## Calculated band gap and effective electron mass across crystals that contain indium

The table below collects the calculated band gap and effective electron mass of 6 crystals that contain indium, obtained with r2SCAN+rVV10 in VASP. The structures used here had been relaxed beforehand with PBE. As for the mean atomic mass, it follows from the formula and involves no calculation.

```
crystal           band gap (eV)  electron mass (mₑ)  mean atomic mass (u)
AlGa3InAs5 (R3m)          0.413               0.036                  72.6
Ga2InN3 (Imm2)            0.879               0.096                  49.4
AlGaInP3 (P3m1)           1.360               0.131                  50.7
AlGaInN3 (Pmm2)           1.383               0.169                  42.3
CrInO3 (R3c)              1.813               0.388                  43.0
Al2InN3 (Imm2)            2.049               0.243                  35.1
```

At the top of the range in band gap stands Al2InN3 with 2.049 eV, while AlGa3InAs5, with 0.413 eV, sits at the bottom. A larger effective electron mass is, for the most part, accompanied by a larger band gap. For CrInO3, the effective electron mass of 0.388 mₑ exceeds the 0.243 mₑ of Al2InN3, yet its band gap is smaller, 1.813 eV against 2.049 eV, contrary to the trend.